## Point defects in crystals that contain silicon: substitution energy and change in volume per atom from calculation

Each of the 8 point defects in crystals that contain silicon in this table has its substitution energy and change in volume per atom from a PBEsol calculation run in VASP 6.6.1.

```
crystal  crystal structure                                                                defect  substitution energy (eV)  change in volume (%)
ZnSiP2                 R3m                                            Se-doped, cell of 28 atoms                     -0.33                   1.2
HgSiN2                 R3m                                            Ge-doped, cell of 28 atoms                      1.66                   1.5
SiO2              P4_12_12                                            Ga-doped, cell of 24 atoms                      5.78                   4.3
CoSi                 P2_13                                            Mn-doped, cell of 32 atoms                      0.66                   0.5
PdSi                  Pnma                                            Au-doped, cell of 32 atoms                      1.45                   0.9
Si5Sn                 P3m1                                            Bi-doped, cell of 24 atoms                      0.95                   0.4
NiSi2               I4/mmm  Co-doped, −0.75% biaxial strain in the (001) plane, cell of 24 atoms                     -0.75                  -0.8
Si3Ge                   R3                                            As-doped, cell of 24 atoms                      0.47                   0.1
```

A higher substitution energy generally goes with a larger change in volume per atom here, although individual crystals may not follow it. One pair that goes against it is Bi-doped Si5Sn and Se-doped ZnSiP2. Although Bi-doped Si5Sn has the higher substitution energy, 0.95 eV compared with -0.33 eV, its change in volume per atom of 0.4 % is smaller than the 1.2 % of Se-doped ZnSiP2. Across the table, changes in volume per atom run from -0.8 % for Co-doped NiSi2 to 4.3 % for Ga-doped SiO2. The energies given are those of neutral defects, where atoms are exchanged with the pure elements.